For 11 point defects in crystals that contain lanthanum, the density of states near the Fermi level, distance to the site's neighbours and change in volume per atom come from calculations with PBEsol in the unnamed code. The table collects them.

```
crystal     crystal structure                                                             defect  DOS within 0.4 eV of the Fermi level (states/eV per atom)  mean distance to neighbours (Å)  change in volume (%)
La2CuO4                I4/mmm                                         Cl-doped, cell of 35 atoms                                                        0.1                             2.66                  2.63
LaRu3Si2               P6/mmm                                         Ba-doped, cell of 54 atoms                                                        0.6                             3.41                  0.82
La3GaO                  Pm-3m                                          B-doped, cell of 40 atoms                                                        0.7                             2.53                  2.44
LaCo2Ge2               I4/mmm                                         Gd-doped, cell of 25 atoms                                                        0.9                             3.18                 −1.38
LaCu7O12                 Im-3                                         Zn-doped, cell of 40 atoms                                                        0.4                             2.03                  0.64
LaHg                   P4/mmm  Ga-doped, +3% biaxial strain in the (001) plane, cell of 32 atoms                                                        1.1                             3.53                 −0.45
La2Al7Cu                 P4mm                                         Ag-doped, cell of 40 atoms                                                        0.4                             2.56                  0.96
La2AgAuSb4              P-4m2                                         Cu-doped, cell of 32 atoms                                                        0.3                             3.10                 −0.64
LaNi2P2                I4/mmm                                                              25% S                                                        0.7                             2.42                  4.05
LaGa3Cu                  I4mm                                         Co-doped, cell of 25 atoms                                                        0.4                             2.35                 −0.21
La2Zn17                  R-3m                                         Zr-doped, cell of 38 atoms                                                        0.3                             3.22                 −2.41
```

Of all crystals in the table, Ga-doped LaHg has the highest density of states near the Fermi level and Cl-doped La2CuO4 the lowest. The distance to the site's neighbours does not follow the density of states near the Fermi level in any clear way here. The 4 crystals that contain copper have a mean density of states near the Fermi level of 0.3 states/eV per atom. The others have a mean of 0.7 states/eV per atom.